# Density, density of states near the Fermi level and maximum atomic spin moment of crystals that contain aluminium

This table shows the density, density of states near the Fermi level and maximum atomic spin moment of 12 crystals that contain aluminium. None of the values is measured: all were calculated in VASP with PBEsol.

```
crystal        structure  density (g/cm³)  DOS within 0.2 eV of the Fermi level (states/eV per atom)  max. spin moment of an atom (μB)
TiAl2BiO6         P4/mmm             6.80                                                      0.280                               1.0
LuTiAl2O6         P4/mmm             6.50                                                      0.291                               1.0
Al2CoCu             P4mm             5.81                                                      0.420                               0.7
MnAlCoNi            P4mm             7.19                                                      0.488                               3.1
MnAlPb            P4/nmm             8.82                                                      0.489                               2.4
TiAl5AgMo         P4/mmm             5.22                                                      0.530                               0.5
Ti2MnAl2FeNi2      P-4m2             6.44                                                      0.547                               0.5
AlCoRh              Pmmm             6.74                                                      0.862                               1.8
AlFeCo3Pd3         P-4m2             9.59                                                      0.919                               3.0
AlCo              P6/mmm             5.24                                                      1.175                               0.6
AlCo2Cu           P4/mmm             7.82                                                      1.229                               0.6
AlCoNi              I4mm             7.18                                                      1.353                               0.6
```

MnAlCoNi and AlCoNi have nearly the same density (7.19 g/cm³ and 7.18 g/cm³), but clearly different maximum atomic spin moments: 3.1 μB and 0.6 μB. Crystals with a higher density tend to have a larger maximum atomic spin moment as well.

AlCo2Cu and AlCoRh are one example that goes against this tendency. AlCo2Cu has the higher density (7.82 g/cm³ against 6.74 g/cm³), but its maximum atomic spin moment is smaller: 0.6 μB against 1.8 μB. A further exception is AlCoNi compared with LuTiAl2O6: its density is higher (7.18 g/cm³ against 6.50 g/cm³), yet its maximum atomic spin moment is smaller (0.6 μB against 1.0 μB). Among the crystals, 3 contain manganese. Their mean maximum atomic spin moment is 2.0 μB, against 1.1 μB for the other crystals.